Density of states near the Fermi level and surface energy for films that contain indium

Covered here: 7 films that contain indium, each with its density of states near the Fermi level and surface energy as calculated by PBE in the unnamed code.

```
crystal         crystal structure    film  DOS within 0.2 eV of the Fermi level (states/eV per atom)  surface energy (J/m²)
ScNbInC(10-10)             P6_3mc   5.6 Å                                                       0.82                  1.876
In2Ni3Bi2(110)               C2/m   4.0 Å                                                       0.70                  0.686
MgIn3(100)                 I4/mmm   6.9 Å                                                       0.57                  0.454
In3Ni2(0001)                P-3m1  10.7 Å                                                       0.52                  0.985
AlIn6(100)                   C2/m  17.5 Å                                                       0.49                  0.316
MgIn5(10-10)                P-62m  10.1 Å                                                       0.49                  0.355
InAuSn(001)                  C2/m  17.4 Å                                                       0.43                  0.295
```

Among all entries, ScNbInC(10-10) shows the highest density of states near the Fermi level (0.82 states/eV per atom) and InAuSn(001) the lowest (0.43 states/eV per atom). Sorting by density of states near the Fermi level shows a tendency: the higher the density of states near the Fermi level, the higher the surface energy, with some departures. Consider In2Ni3Bi2(110) and In3Ni2(0001). Although the density of states near the Fermi level of In2Ni3Bi2(110) is higher (0.70 states/eV per atom against 0.52 states/eV per atom), its surface energy is lower: 0.686 J/m² against 0.985 J/m².